The table below lists the band gap, density and mean nearest-neighbour distance of 13 crystals that contain oxygen, calculated with RPBE in SIESTA 5.4.2. The mean atomic mass was not a result of the calculations. It followed from the chemical formula.

```
crystal	band gap (eV)	density (g/cm³)	mean nearest-neighbour distance (Å)	mean atomic mass (u)
Hf3WO8 (Cmmm)	0.0	9.2	2.068	70.6
RhIrO4 (Cmmm)	0.0	9.1	1.978	59.9
ZrHfO4 (Pc)	3.8	7.6	2.099	55.6
BaSnO3 (cubic perovskite)	0.0	6.6	2.298	60.8
SrSnO3 (cubic perovskite)	0.3	5.8	2.258	50.9
HfSi3O8 (Cmmm)	3.2	5.8	1.837	32.6
SrMgHfTiO6 (Pmmm)	2.1	5.5	2.153	43.4
SrZrO3 (cubic perovskite)	3.2	5.1	2.279	45.4
Sr3ZrTi2O9 (Cmmm)	2.0	4.9	2.143	39.6
ScNbO4 (P2/c)	3.4	4.6	1.963	33.6
CdSeO4 (Cmcm)	1.4	4.6	1.831	42.6
LiPdClO6 (P312)	1.1	3.9	1.838	27.2
ZnP2O6 (C2/c)	4.7	3.3	1.603	24.8
```

The density ranged from 3.3 g/cm³ for ZnP2O6 to 9.2 g/cm³ for Hf3WO8. A higher mean atomic mass mostly went together with a higher density.

CdSeO4 and HfSi3O8 went against this trend. CdSeO4 had the higher mean atomic mass of the two (42.6 u against 32.6 u), yet its density was lower: 4.6 g/cm³ against 5.8 g/cm³. Although CdSeO4 had heavier atoms than HfSi3O8, it was less dense. The volume per atom explained this: 15.45 Å³ for CdSeO4 and 9.39 Å³ for HfSi3O8. As density is mean atomic mass over volume per atom, the volume difference was the reason. The 4 crystals that contain hafnium had a mean density of 7.0 g/cm³, the others one of 5.3 g/cm³. Volumes from RPBE tended to be a little too large, so the densities came out slightly low.